Here are 11 crystals that contain barium. Their minimum optical phonon frequency, maximum zone-centre phonon frequency without LO shift and volume per atom were calculated with PBE in SIESTA.

| crystal | structure | min. optical phonon at Γ (cm⁻¹) | max. phonon at Γ, no LO shift (cm⁻¹) | volume per atom (Å³) |
|---|---|---|---|---|
| BaGaSnH | P3m1 | 90 | 1105 | 24.92 |
| Ba2ScNbO6 | Fm-3m | 103 | 760 | 14.29 |
| Ba2ZrHfO6 | P4/mmm | 81 | 703 | 15.07 |
| BaSrTi2O6 | P4/mmm | -191 | 687 | 12.65 |
| BaTiO3 | R3m | 162 | 537 | 13.43 |
| BaMoO3 | cubic perovskite | 141 | 522 | 13.49 |
| BaSi2 | P4_132 | 53 | 346 | 25.91 |
| BaLi5 | P6/mmm | 70 | 325 | 28.24 |
| BaCa2PbO | P4/mmm | 44 | 280 | 27.21 |
| BaInAs | P3m1 | 87 | 151 | 33.91 |
| BaAgBi | P-6m2 | 37 | 131 | 34.72 |

At 34.72 Å³, the volume per atom of BaAgBi is the largest here. The volume per atom of BaSrTi2O6, 12.65 Å³, is the smallest. Where the maximum zone-centre phonon frequency without LO shift is higher, the volume per atom is mostly smaller. BaGaSnH and BaTiO3 go against this: BaGaSnH has the higher maximum zone-centre phonon frequency without LO shift (1105 cm⁻¹ vs 537 cm⁻¹), yet its volume per atom is larger (24.92 Å³ vs 13.43 Å³). Another exception is Ba2ScNbO6 against BaSrTi2O6. The maximum zone-centre phonon frequency without LO shift of Ba2ScNbO6 is higher, 760 cm⁻¹ against 687 cm⁻¹, but its volume per atom of 14.29 Å³ is larger than the 12.65 Å³ of BaSrTi2O6. Mean volume per atom: 16.02 Å³ for the 6 crystals that contain oxygen, 29.54 Å³ for the others.

With PBE, volumes tend to come out a bit too large, which makes densities a bit too low. The table reports imaginary frequencies as negative numbers. Seeing one means the structure is not stable in this form. Some of these crystals exist only on paper, and calculations of this kind can't show which of them can be made.